**Films that contain aluminium: electron affinity and band gap**

The table lists the electron affinity and band gap of 11 films that contain aluminium. All values were calculated with PBEsol+D3 in GPAW 26.7.0. All calculations start from structures that r2SCAN had already relaxed.

| crystal | crystal structure | film | electron affinity (eV) | band gap (eV) |
|---|---|---|---|---|
| GaAlN2(010) | Cm | 7.9 Å | 3.5 | 2.225 |
| AlN(10-10) | wurtzite | 16.2 Å | 2.9 | 2.810 |
| Al2GaN3(11-20) | P-3m1 | 8.7 Å | 4.1 | 0.582 |
| AlP(10-10) | wurtzite | 10.0 Å | 3.9 | 1.763 |
| AlGa4Sb5(100) | Imm2 | 8.7 Å | 4.0 | 0.655 |
| AlGa4As4P(100) | Imm2 | 6.0 Å | 4.8 | 0.337 |
| MgAl2C2(10-11) | P-3m1 | 5.2 Å | 2.3 | 1.316 |
| Al2InBP4(11-20) | P3m1 | 5.6 Å | 4.8 | 0.324 |
| Al2GaAs3(11-20) | P3m1 | 8.0 Å | 4.1 | 1.116 |
| InAlSb2(11-20) | R3m | 6.7 Å | 4.5 | 0.210 |
| AlSb(110) | zinc blende | 13.2 Å | 4.2 | 0.698 |

Electron affinity and band gap tend to move in opposite directions. Where the electron affinity is larger, the band gap is usually smaller. An example against the trend is GaAlN2(010). Its electron affinity of 3.5 eV exceeds the 2.3 eV of MgAl2C2(10-11). Its band gap of 2.225 eV is nonetheless larger than that of MgAl2C2(10-11), which is 1.316 eV. 3 crystals in the table contain phosphorus. Their mean electron affinity is 4.5 eV. The remaining crystals average 3.7 eV.